## Computed defect formation energy and maximum shift of a host atom for a set of fluorine vacancies

For 11 fluorine vacancies, the defect formation energy and maximum shift of a host atom were calculated with SevenNet-l3i5 in SevenNet. The values are given below.

\begin{tabular}{lrrrr}
\hline
crystal & crystal structure & defect & defect formation energy (eV) & max. shift of a host atom (Å) \\
\hline
KMgF3 & cubic perovskite & F vacancy, cell of 39 atoms & 5.68 & 0.11 \\
MgF2 & Imma & F vacancy (2-fold site), cell of 23 atoms & 6.47 & 0.13 \\
KAuF4 & I4/mcm & F vacancy, cell of 23 atoms & 2.68 & 0.24 \\
Na3ZrF8 & Cmcm & F vacancy (next to 1 Na and 1 Zr), cell of 23 atoms & 1.55 & 0.77 \\
Na3HfF8 & Cmcm & F vacancy (next to 2 F and 4 Na), cell of 23 atoms & 0.15 & 0.71 \\
Mg3NF3 & Pm-3m & F vacancy, cell of 27 atoms & 5.79 & 0.08 \\
RbKAl2F8 & Cmmm & F vacancy (site 1 of 3), cell of 23 atoms & 5.63 & 0.18 \\
RbCaF3 & cubic perovskite & F vacancy, cell of 39 atoms & 4.77 & 0.15 \\
CaCdF4 & R-3m & F vacancy (next to 3 Ca and 1 Cd), cell of 23 atoms & 5.23 & 0.34 \\
Rb2IrF6 & P-3m1 & F vacancy, cell of 26 atoms & 3.57 & 0.26 \\
RbMgF3 & cubic perovskite & F vacancy, cell of 34 atoms & 5.51 & 0.24 \\
\hline
\end{tabular}

Crystals with a larger maximum shift of a host atom mostly have a lower defect formation energy. An exception is the F vacancy in CaCdF4: its maximum shift of a host atom is larger than that of the F vacancy in KAuF4 (0.34 Å against 0.24 Å), yet its defect formation energy is higher (5.23 eV against 2.68 eV). The F vacancy in RbMgF3 and the F vacancy in RbCaF3 likewise depart from the tendency. The maximum shift of a host atom of the F vacancy in RbMgF3 is larger (0.24 Å against 0.15 Å), but its defect formation energy, at 5.51 eV, is higher than the 4.77 eV of the F vacancy in RbCaF3. Of all entries, the maximum shift of a host atom is largest for the F vacancy in Na3ZrF8, at 0.77 Å, and smallest for the F vacancy in Mg3NF3, at 0.08 Å. Split by whether they contain magnesium, the crystals give mean maximum shifts of a host atom of 0.14 Å (4 crystals) and 0.38 Å (the rest). Defect energies are given for neutral defects, with atoms exchanged with the pure elements.